Here we compare 7 crystals of space group R-3m that contain sulfur. We calculate their formation energy and band gap with rev-vdW-DF2, using Quantum ESPRESSO. The formula gives the mean atomic mass directly, independent of the calculations.

```
crystal      mean atomic mass (u)  formation energy (eV/atom)  band gap (eV)
ZrHf3S8                     73.60                     -1.7115           0.78
Pb4Bi2Te2S5                127.87                     -0.5373           0.37
PdPt3S8                     79.01                     -0.4193           0.35
GeSb2Te2S2                  90.78                     -0.0887           0.00
As4S3                       56.55                     -0.1398           0.00
Ga2GeS4                     48.62                     -0.5544           0.00
GeSb2S4                     63.48                     -0.1394           0.00
```

Crystals with a larger band gap mostly have a lower formation energy. PdPt3S8 and Ga2GeS4 break the tendency. The band gap is larger for PdPt3S8 (0.35 eV, against 0.00 eV), while the formation energy is higher for PdPt3S8 (-0.4193 eV/atom, against -0.5544 eV/atom). Of all entries, GeSb2Te2S2 shows the highest formation energy (-0.0887 eV/atom), while ZrHf3S8 shows the lowest formation energy (-1.7115 eV/atom).